# Density of states near the Fermi level, elastic constant C33 and Fermi velocity of crystals that contain nickel

Using Quantum ESPRESSO 7.5 with PBEsol, we calculated the density of states near the Fermi level, elastic constant C33 and Fermi velocity for 8 crystals that contain nickel. The table shows what came out.

```
crystal  structure  DOS within 0.2 eV of the Fermi level (states/eV per atom)  C33 (GPa)  mean Fermi velocity (×10⁵ m/s)
TaNbNi2     P4/mmm                                                        1.0        311                            3.91
LiNiO2      P4/mmm                                                        0.7        493                            3.55
NiS      rock salt                                                        0.7        204                            6.96
NbNi2Rh     P4/mmm                                                        0.5        359                            2.38
TaNi2       I4/mmm                                                        0.4        426                            4.21
Ni2Si       I4/mmm                                                        0.4        209                            6.43
NiCu2Hg     P4/mmm                                                        0.3        210                            5.80
ZnNiAu2     P4/mmm                                                        0.3        205                            5.20
```

The elastic constant C33 and the Fermi velocity mostly move in opposite directions here. LiNiO2 and NbNi2Rh go against this. Although LiNiO2 has the higher elastic constant C33 of the two, 493 GPa against 359 GPa, its Fermi velocity is higher, 3.55 ×10⁵ m/s against 2.38 ×10⁵ m/s. Of the crystals in the table, LiNiO2 has the highest elastic constant C33, at 493 GPa, and NiS has the lowest elastic constant C33, at 204 GPa.